**Calculated elastic constant C13 and volume per atom of crystals that contain sulfur**

Listed are 8 crystals that contain sulfur together with their elastic constant C13 and volume per atom. The values were calculated in UPET with PET-OMAD-S.

```
crystal        structure  C13 (GPa)  volume per atom (Å³)
TiS            NiAs type      104.3                 14.25
Ge3Te2S            P-3m1       46.4                 23.36
Ca3Zn2CdSe3S3       P31m       42.0                 27.19
CaPb3Se2S2          R-3m       41.3                 26.42
Ga2CdS4              I-4       32.7                 22.20
BaSnS3          P6_3/mmc       11.5                 25.16
Pb2SeS              P3m1        7.0                 33.25
WSO6              P4/mmm        0.1                 11.92
```

With 104.3 GPa, TiS shows the highest elastic constant C13 of the set, while WSO6, with 0.1 GPa, shows the lowest. The volume per atom does not appear to follow the elastic constant C13 in any systematic way for the crystals listed here.